**The volume per atom and degree of spin polarisation near the Fermi level of crystals of space group R-3m**

What follows is a table of 6 crystals of space group R-3m, each given with its volume per atom and degree of spin polarisation near the Fermi level. None of these figures was measured: they come from calculations with PBEsol, carried out in the unnamed plane-wave code.

```json
[
  {"crystal": "LiDy4Cd2Re", "volume per atom (Å³)": 23.5, "degree of spin polarisation (%)": 75},
  {"crystal": "Ni2Cu3", "volume per atom (Å³)": 10.9, "degree of spin polarisation (%)": 14},
  {"crystal": "Al2CoB6", "volume per atom (Å³)": 8.1, "degree of spin polarisation (%)": 51},
  {"crystal": "Mn2SeS", "volume per atom (Å³)": 16.3, "degree of spin polarisation (%)": 20},
  {"crystal": "FeCuSe2", "volume per atom (Å³)": 15.8, "degree of spin polarisation (%)": 23},
  {"crystal": "NiPd", "volume per atom (Å³)": 12.7, "degree of spin polarisation (%)": 76}
]
```

The largest volume per atom in the table belongs to LiDy4Cd2Re (23.5 Å³), the smallest to Al2CoB6 (8.1 Å³). In this table, the volume per atom and the degree of spin polarisation near the Fermi level show no clear relation to each other.